# Results on band gap and surface energy for films that contain arsenic

Calculations with PBE in Quantum ESPRESSO have now been completed for 10 films that contain arsenic, and the table presents the resulting band gap and surface energy.

```
crystal,crystal structure,film,band gap (eV),surface energy (J/m²)
Al3In2As3P2(11-20),R3m,4.1 Å,1.91,0.488
HgAs2O6(11-20),P-31m,9.9 Å,1.66,0.355
Ga2In3Sb4As(11-20),R3m,4.5 Å,1.08,0.301
In3As2P(11-20),P3m1,8.6 Å,0.92,0.468
CuAgAs2Te2(100),Pmn2_1,6.5 Å,0.68,0.197
In2BAs3(11-20),P3m1,8.1 Å,0.60,0.100
BAs(110),zinc blende,5.1 Å,0.00,1.481
AlAs(001),rock salt,8.0 Å,0.00,0.467
CdSiAs2(11-20),R3m,6.2 Å,0.00,0.256
CuAsS(001),Pnma,10.9 Å,0.00,0.891
```

Within this set of crystals, the surface energy gives no reliable indication of the band gap. Although the surface energy of In3As2P(11-20) (0.468 J/m²) is close to that of AlAs(001) (0.467 J/m²), their band gaps differ markedly, at 0.92 eV and 0.00 eV.